Here we look at 9 oxygen vacancies. Their maximum shift of a host atom, defect formation energy and outward shift of the neighbours, given in the table, come from calculations with PBEsol carried out in the unnamed code.

| crystal | crystal structure | defect | max. shift of a host atom (Å) | defect formation energy (eV) | mean outward shift of neighbours (Å) |
|---|---|---|---|---|---|
| LiRuBi2O6 | P2_1/c | O vacancy (4-fold site), cell of 39 atoms | 0.281 | 2.9 | 0.039 |
| Ca2PtO4 | Pbam | O vacancy (next to 4 Ca and 1 Pt), cell of 27 atoms | 0.232 | 3.7 | -0.009 |
| CaZn5O6 | P3m1 | O vacancy (site 2 of 6), cell of 35 atoms | 0.332 | 3.9 | -0.184 |
| TiO2 | I4_1/amd | O vacancy, cell of 29 atoms | 0.216 | 5.0 | 0.212 |
| Si3GeO8 | C2 | O vacancy (site 3 of 4), cell of 47 atoms | 0.923 | 5.2 | -0.276 |
| TaNbO5 | Pm | O vacancy (next to 2 Ta), cell of 27 atoms | 0.294 | 5.2 | 0.071 |
| TiSi2O6 | C222 | O vacancy (next to 2 Si), cell of 35 atoms | 0.347 | 5.5 | -0.305 |
| TaNbAl2N4O2 | P1 | O vacancy (next to 1 Al and 1 Ta), cell of 29 atoms | 0.329 | 5.9 | -0.224 |
| ScZnAlO4 | R3m | O vacancy (next to 1 Al and 3 Sc), −3% biaxial strain in the (0001) plane, cell of 27 atoms | 0.051 | 6.7 | -0.010 |

As a rule, though not without exceptions, a larger outward shift of the neighbours goes together with a smaller maximum shift of a host atom in this table. A case that runs against it is the O vacancy in TaNbO5, whose outward shift of the neighbours of 0.071 Å exceeds the -0.010 Å of the O vacancy in ScZnAlO4, while its maximum shift of a host atom of 0.294 Å is larger than the value for the O vacancy in ScZnAlO4, 0.051 Å. Of all the crystals in the table, the O vacancy in Si3GeO8 has the largest maximum shift of a host atom, 0.923 Å, and the O vacancy in ScZnAlO4 the smallest, 0.051 Å. In what follows the defects are neutral, and the energies assume that atoms are exchanged with the pure elements.